**Point defects in crystals that contain cadmium: maximum gap near the Fermi level and maximum atomic spin moment**

So what we're looking at is maximum gap near the Fermi level and maximum atomic spin moment for 12 point defects in crystals that contain cadmium, all calculated with HSE06 in the unnamed plane-wave code. Before these calculations, the crystal structures had already been relaxed with r2SCAN.

```
crystal     crystal structure                                      defect  max. gap near the Fermi level (eV)  max. spin moment of an atom (μB)
CdTe                 wurtzite                  Mn-doped, cell of 36 atoms                                 1.6                              4.61
MnCdSe2                    Cm            H interstitial, cell of 33 atoms                                 1.8                              4.41
CdSe                 wurtzite    far pair of Sn dopants, cell of 36 atoms                                 0.4                              0.47
Ga2CdO4                spinel                Ga vacancy, cell of 27 atoms                                 1.5                              0.44
ZnCd5Se2S4                 Cm  Cd vacancy (site 2 of 5), cell of 23 atoms                                 1.3                              0.41
MgCd5S6                  P3m1  Cd vacancy (site 3 of 5), cell of 47 atoms                                 1.9                              0.40
CdAg2SiS4              Pmn2_1                  Cu-doped, cell of 32 atoms                                 2.0                              0.37
Mg2Cd3Se5               I-4m2                  Bi-doped, cell of 50 atoms                                 1.1                              0.31
CdGeP2                  I-42d                                    6.25% Si                                 0.8                              0.26
CdSnO3                    R-3                  Bi-doped, cell of 40 atoms                                 1.2                              0.16
CdSiAs2                 I-42d                  Au-doped, cell of 40 atoms                                 0.8                              0.16
In2CdO4                spinel                                    6.25% Mg                                 2.2                              0.12
```

For maximum gap near the Fermi level and maximum atomic spin moment, there's no clear pattern across the table.